## Results for crystals of space group P2/m that contain chlorine: formation energy, lattice parameter c and mean nearest-neighbour distance

We calculate formation energy, lattice parameter c and mean nearest-neighbour distance for 7 crystals of space group P2/m that contain chlorine with rev-vdW-DF2, using VASP 6.6.1, and list them below. The mean atomic mass is not a calculated result. It follows from the formula.

| crystal | formation energy (eV/atom) | c (Å) | mean atomic mass (u) | mean nearest-neighbour distance (Å) |
|---|---|---|---|---|
| ZrMoCl4 | -1.2761 | 6.5734 | 55 | 2.53 |
| CdPbCl4 | -1.2293 | 7.1936 | 77 | 2.71 |
| SnPbCl4 | -1.1918 | 7.4384 | 78 | 2.89 |
| MnCdCl4 | -1.1904 | 6.5396 | 52 | 2.56 |
| TiMoCl4 | -1.1766 | 6.4298 | 48 | 2.47 |
| VMoCl4 | -0.9115 | 6.2670 | 48 | 2.45 |
| MoSnCl4 | -0.8035 | 7.7481 | 59 | 2.52 |

The lattice parameter c ranges from 6.2670 Å for VMoCl4 to 7.7481 Å for MoSnCl4. As a rule, where the lattice parameter c is larger, the mean atomic mass is higher too. Exceptions exist, among them MoSnCl4 and CdPbCl4. The lattice parameter c of MoSnCl4 is larger (7.7481 Å versus 7.1936 Å), while its mean atomic mass is lower (59 u versus 77 u).